This section looks at 7 crystals of three elements. For each of them, the elastic constant C11, density and Poisson's ratio were calculated with r2SCAN, using the unnamed code.

| crystal | structure | C11 (GPa) | density (g/cm³) | Poisson's ratio |
|---|---|---|---|---|
| CoPtCl6 | R-3 | 66 | 4.6 | 0.25 |
| TaNb2W | Heusler | 317 | 13.2 | 0.38 |
| PaInRu2 | Heusler | 238 | 12.4 | 0.41 |
| Ti3Cu2Mo | P4/mmm | 215 | 6.9 | 0.37 |
| Al2GaN3 | P3m1 | 393 | 4.3 | 0.25 |
| TiTaRu2 | P4/mmm | 373 | 11.9 | 0.34 |
| Ti3NbN4 | P4/mmm | 529 | 6.2 | 0.25 |

When the crystals are compared, those with a higher Poisson's ratio usually also show a higher density, though there may be exceptions. PaInRu2 departs from this tendency: its Poisson's ratio is higher than that of TaNb2W (0.41 against 0.38), yet its density is lower (12.4 g/cm³ against 13.2 g/cm³). Looking at the density, the two ends of the range are TaNb2W with 13.2 g/cm³ and Al2GaN3 with 4.3 g/cm³.